Volume per atom and density of crystals of space group P6/mmm

For 13 crystals of space group P6/mmm, the table gives volume per atom and density. The values come from PBE calculations run in VASP. Mean atomic masses come straight from the formulas, not from the calculations.

| crystal | mean atomic mass (u) | volume per atom (Å³) | density (g/cm³) |
|---|---|---|---|
| MoH8 | 12 | 6.05 | 3.17 |
| TiB5 | 17 | 7.22 | 3.91 |
| Al5Cl2 | 29 | 20.31 | 2.40 |
| Ca2Be | 30 | 25.62 | 1.93 |
| Be2Sb | 47 | 14.53 | 5.33 |
| Si4Se3 | 50 | 20.22 | 4.10 |
| TiBr2F | 57 | 27.14 | 3.47 |
| Lu2AlN3 | 70 | 14.53 | 7.98 |
| Ga3BSb2 | 77 | 22.66 | 5.66 |
| CdTeSe4 | 93 | 24.18 | 6.36 |
| In3P | 94 | 24.88 | 6.26 |
| Ba3SbS2 | 100 | 39.43 | 4.20 |
| SrDy3Ru | 135 | 38.16 | 5.88 |

On the whole, volume per atom follows mean atomic mass: where the mean atomic mass is higher, the volume per atom tends to be larger. Lu2AlN3 and Ca2Be go against this: Lu2AlN3 has the higher mean atomic mass of the two (70 u against 30 u), yet its volume per atom is smaller, 14.53 Å³ against 25.62 Å³. Likewise, CdTeSe4 has a higher mean atomic mass than TiBr2F, 93 u compared with 57 u, while its volume per atom is smaller, with 24.18 Å³ for CdTeSe4 and 27.14 Å³ for TiBr2F.